# A table of density of states near the Fermi level, distance to the site's neighbours and change in volume per atom for indium-doped crystals

Using r2SCAN in VASP, we calculated the density of states near the Fermi level, distance to the site's neighbours and change in volume per atom of 10 indium-doped crystals, and the results are listed below.

```
crystal	crystal structure	defect	DOS within 0.4 eV of the Fermi level (states/eV per atom)	mean distance to neighbours (Å)	change in volume (%)
Al7CuRu8	I4/mmm	In-doped, cell of 32 atoms	0.81	2.6587	1.698
Cr2AlC	P6_3/mmc	In-doped, cell of 32 atoms	0.79	2.7806	1.740
MoSiC2	P-4m2	In-doped, cell of 32 atoms	0.57	2.2244	1.214
CaHg	CsCl type	In-doped, cell of 32 atoms	0.55	3.2972	0.512
ReMoTe2S2	Imm2	In-doped, cell of 24 atoms	0.38	2.6620	6.067
Hf2SnC	P6_3/mmc	In-doped, cell of 32 atoms	0.33	3.2026	0.120
Zn5Cd	P-6m2	In-doped, cell of 24 atoms	0.28	2.8650	3.288
Al3Cu2	P-3m1	In-doped, cell of 30 atoms	0.27	2.8184	4.292
Al3Pt2	P-3m1	In-doped, cell of 30 atoms	0.18	2.8827	1.487
Ag5Pb2O6	P-31m	In-doped, cell of 26 atoms	0.06	2.1938	-2.330
```

For these crystals, change in volume per atom and density of states near the Fermi level do not follow each other in any clear way.